**Point defects in crystals that contain germanium with their computed change in volume per atom and distance to the site's neighbours**

Here you will find 11 point defects in crystals that contain germanium with their change in volume per atom and distance to the site's neighbours, each value calculated using MACE-MPA-0 as implemented in MACE.

```
crystal   crystal structure                                                                defect  change in volume (%)  mean distance to neighbours (Å)
Nb3Ge                 Pm-3n                                            In-doped, cell of 32 atoms                 1.468                             2.97
NiGe                   Pnma                                            As-doped, cell of 32 atoms                 0.283                             2.43
SiGeO4                  I-4  In-doped, +2.25% biaxial strain in the (001) plane, cell of 24 atoms                 3.544                             2.05
GeS                     R3m                      12.5% Sb, −3% biaxial strain in the (0001) plane                 7.355                             2.78
V3Ge                  Pm-3n                                                              8.33% Mo                 1.695                             2.77
Ge3C                  P-4m2                                                              8.33% Ga                 0.105                             2.13
Ge3Sn3N8                P-6                                             S-doped, cell of 28 atoms                 3.815                             2.47
Al6Ge5                 R-3c                                            Sb-doped, cell of 66 atoms                 0.675                             2.84
Al6SiGe               P-6m2                                                              16.7% Zn                 0.019                             2.83
Si7Ge                    R3                                            As-doped, cell of 32 atoms                 0.003                             2.48
LaIrGe               I4_1md                                            Cd-doped, cell of 30 atoms                 1.128                             2.65
```

Of all entries, GeS with 12.5% Sb has the largest change in volume per atom (7.355 %) and As-doped Si7Ge has the smallest change in volume per atom (0.003 %). The distance to the site's neighbours does not appear to depend in any clear way on the change in volume per atom for these crystals.